# Crystals that contain oxygen: densities of states near the Fermi level

The table below lists the densities of states near the Fermi level of 6 crystals that contain oxygen, calculated with LDA in CP2K 2026.2. Structural relaxation was carried out separately, with r2SCAN+rVV10, before the present calculations. The mean atomic mass is not a product of the calculations. It is fixed by the chemical formula.

| crystal | DOS within 0.2 eV of the Fermi level (states/eV per atom) | mean atomic mass (u) |
|---|---|---|
| TlMo2BiO6 (Pmm2) | 0.31 | 70.1 |
| SnO (P4/nmm) | 0.06 | 67.4 |
| Cd3GeO4 (Cm) | 0.18 | 59.2 |
| ZnCuSn2O4 (P4mm) | 0.23 | 53.8 |
| MgZn2CdO4 (P4mm) | 0.06 | 41.4 |
| MgCdCu2O4 (P4mm) | 0.28 | 41.0 |

No clear relation between the density of states near the Fermi level and the mean atomic mass is apparent in this table.